### Table of elastic constant C44 and formation energy: crystals that contain magnesium

The following table gives elastic constant C44 and formation energy for 7 crystals that contain magnesium. These are calculated values, obtained with Quantum ESPRESSO at the PBE level.

```
crystal  structure  C44 (GPa)  formation energy (eV/atom)
MgTe     rock salt       30.1                     -0.8137
MgRh     CsCl type       73.9                     -0.4419
MgAu     CsCl type       49.6                     -0.6063
MgB2        P6/mmm       71.5                     -0.1276
MgHgO2        P3m1       14.3                     -1.3351
MgMnO2        P3m1       33.4                     -1.9517
MgSnN2       I-42d       94.7                     -0.3300
```

- The data suggest that the formation energy is generally higher for crystals with a higher elastic constant C44.
- This does not hold for every pair. MgRh has the higher elastic constant C44 (73.9 GPa against 71.5 GPa for MgB2), yet its formation energy is lower: -0.4419 eV/atom against -0.1276 eV/atom.
- The highest formation energy belongs to MgB2 (-0.1276 eV/atom) and the lowest to MgMnO2 (-1.9517 eV/atom).